Runs in VASP with HSE06 gave the band gaps of the 15 crystals of space group R-3m listed in the table. Geometry: relaxed with PBE prior to the calculations recorded here. The mean atomic mass was added from the formula and did not come from the calculations.

| crystal | mean atomic mass (u) | band gap (eV) |
|---|---|---|
| Ti3PtS8 | 49.6 | 0.85 |
| CdPbSe2 | 119.4 | 1.02 |
| Pb2TeSe | 155.2 | 1.06 |
| Zr3PtS8 | 60.4 | 1.25 |
| Hf3PtS8 | 82.3 | 1.29 |
| Y3AlN4 | 43.7 | 1.36 |
| Li7Ag2N3 | 25.5 | 1.52 |
| GaP | 50.3 | 1.54 |
| RbKSn2O3 | 58.6 | 1.85 |
| YTlS2 | 89.4 | 2.13 |
| Li4SeS | 23.1 | 3.90 |
| LiCoO2 | 24.5 | 4.06 |
| Mg4ZnO5 | 24.3 | 5.07 |
| NaYF4 | 31.3 | 8.84 |
| LiHF2 | 11.5 | 10.32 |

LiHF2 came out with the largest band gap (10.32 eV), while Ti3PtS8 had the smallest band gap (0.85 eV). The table showed a tendency for the mean atomic mass to be lower in crystals whose band gap was larger. YTlS2 and Ti3PtS8 were one exception. Although YTlS2 had the larger band gap (2.13 eV, against 0.85 eV for Ti3PtS8), its mean atomic mass of 89.4 u was higher than the 49.6 u of Ti3PtS8. Another exception was found for RbKSn2O3 and Y3AlN4. RbKSn2O3 showed a larger band gap than Y3AlN4, 1.85 eV against 1.36 eV, while its mean atomic mass was higher, 58.6 u against 43.7 u. Series: Ti3PtS8 0.85 eV, Zr3PtS8 1.25 eV, Hf3PtS8 1.29 eV. Down the group, the band gap rose at each step.